For 11 crystals that contain gold, the mean nearest-neighbour distance and formation energy were calculated with PBE using the unnamed code. The results are tabulated below. Mean atomic masses were taken from the chemical formulas, not from the calculations.

| crystal | structure | mean atomic mass (u) | mean nearest-neighbour distance (Å) | formation energy (eV/atom) |
|---|---|---|---|---|
| Y3Au3Se5S | R3 | 107.0 | 2.67 | -1.043 |
| AuReO4 | I4_1/a | 74.5 | 1.86 | -1.014 |
| Rb5AuSe3 | P-62m | 95.7 | 3.09 | -0.836 |
| Zr5AuSn3 | P6_3/mcm | 112.1 | 2.92 | -0.599 |
| KBaAl2Au2 | Cm | 104.1 | 2.84 | -0.350 |
| AuPO2 | R-3m | 65.0 | 2.10 | -0.256 |
| GaAuGeTe4 | Aem2 | 121.4 | 2.67 | -0.118 |
| In2CoAu | Cmmm | 121.4 | 2.77 | 0.008 |
| AuSn2Sb2 | Aea2 | 135.6 | 2.94 | 0.015 |
| Au3Pt5 | I4/mmm | 195.8 | 2.83 | 0.057 |
| Au2PbSb2 | Cmcm | 168.9 | 2.66 | 0.162 |

Where the formation energy was higher, the mean atomic mass was usually higher too. AuPO2 (formation energy -0.256 eV/atom, mean atomic mass 65.0 u) and Y3Au3Se5S (formation energy -1.043 eV/atom, mean atomic mass 107.0 u) did not fit: the crystal with the higher formation energy had the lower mean atomic mass.